## Mean nearest-neighbour distance and surface energy in films with (11-20) faces

For 8 films with (11-20) faces, the mean nearest-neighbour distance and surface energy given below were calculated with SevenNet-l3i5 using SevenNet 0.13.0.

| crystal | crystal structure | film | mean nearest-neighbour distance (Å) | surface energy (J/m²) |
|---|---|---|---|---|
| InAlSb2(11-20) | P3m1 | 8.9 Å | 2.7180 | 0.34 |
| GaAs(11-20) | wurtzite | 12.2 Å | 2.4564 | 0.49 |
| GaAlAs2(11-20) | R3m | 10.0 Å | 2.4619 | 0.60 |
| CaZrNi2Sb2(11-20) | R3m | 8.7 Å | 2.6145 | 1.00 |
| Al3NiPt(11-20) | P3m1 | 8.3 Å | 2.4879 | 1.39 |
| WN(11-20) | WC type | 11.5 Å | 2.1456 | 1.64 |
| TiSiC2(11-20) | P3m1 | 4.9 Å | 1.8675 | 1.76 |
| VN(11-20) | WC type | 8.1 Å | 1.9966 | 3.04 |

InAlSb2(11-20) has the largest mean nearest-neighbour distance in the table, at 2.7180 Å, and TiSiC2(11-20) the smallest, at 1.8675 Å. Mean nearest-neighbour distance and surface energy tend to move in opposite directions, a larger mean nearest-neighbour distance mostly going with a lower surface energy. The tendency does not hold for CaZrNi2Sb2(11-20) and GaAs(11-20): the mean nearest-neighbour distance of CaZrNi2Sb2(11-20) is larger (2.6145 Å against 2.4564 Å), while its surface energy is higher (1.00 J/m² against 0.49 J/m²).